Values of band gaps across crystals that contain tin

We ran r2SCAN calculations in VASP 6.6.1 on 6 crystals that contain tin and collected their band gaps in the table below. We did not relax the structures again here. They come from an earlier relaxation with PBE. The mean atomic mass is not a calculated result. It follows directly from the formula.

| crystal | mean atomic mass (u) | band gap (eV) |
|---|---|---|
| TiSn3O8 (C222) | 44.3 | 2.923 |
| SiSnC2 (P-4m2) | 42.7 | 1.408 |
| SiSn (zinc blende) | 73.4 | 0.694 |
| Cu3SnO (P-4m2) | 65.1 | 0.000 |
| GeSn (Cm) | 95.7 | 0.000 |
| Li3ZnSn (R3m) | 41.0 | 0.000 |

Knowing the band gap of a crystal here does not tell you much about its mean atomic mass.